Calculations with PET-MAD-S 1.6+D3(BJ), run in UPET 0.3.1, gave the formation energy, density and mean nearest-neighbour distance of 8 crystals of space group P3m1, which are listed in the table. The mean atomic mass in the table was not a result of the calculations but followed from the formula of each crystal.

\begin{tabular}{lrrrr}
\hline
crystal & formation energy (eV/atom) & mean atomic mass (u) & density (g/cm³) & mean nearest-neighbour distance (Å) \\
\hline
Mg3SeS2 & -1.631 & 36.00 & 2.545 & 2.4619 \\
Ga2In2Se3S & -0.667 & 79.76 & 5.104 & 2.5278 \\
BaGaGeH & -0.638 & 70.17 & 5.583 & 2.1345 \\
Sn3Se2S4 & -0.534 & 71.37 & 4.960 & 2.6083 \\
Cd2PCl & -0.499 & 72.81 & 4.454 & 2.5280 \\
HgZnTe2 & -0.357 & 130.29 & 6.911 & 2.6914 \\
ZnHgAsI & -0.318 & 116.95 & 6.718 & 2.5943 \\
In4SbAs2P & -0.290 & 95.23 & 5.489 & 2.6218 \\
\hline
\end{tabular}

A larger mean nearest-neighbour distance tended to go with a higher formation energy in this set. Mg3SeS2 did not follow this tendency. Its mean nearest-neighbour distance was larger than that of BaGaGeH (2.4619 Å against 2.1345 Å), yet its formation energy was lower, at −1.631 eV/atom against −0.638 eV/atom. In this set, the mean nearest-neighbour distance was largest for HgZnTe2, with 2.6914 Å, and smallest for BaGaGeH, with 2.1345 Å.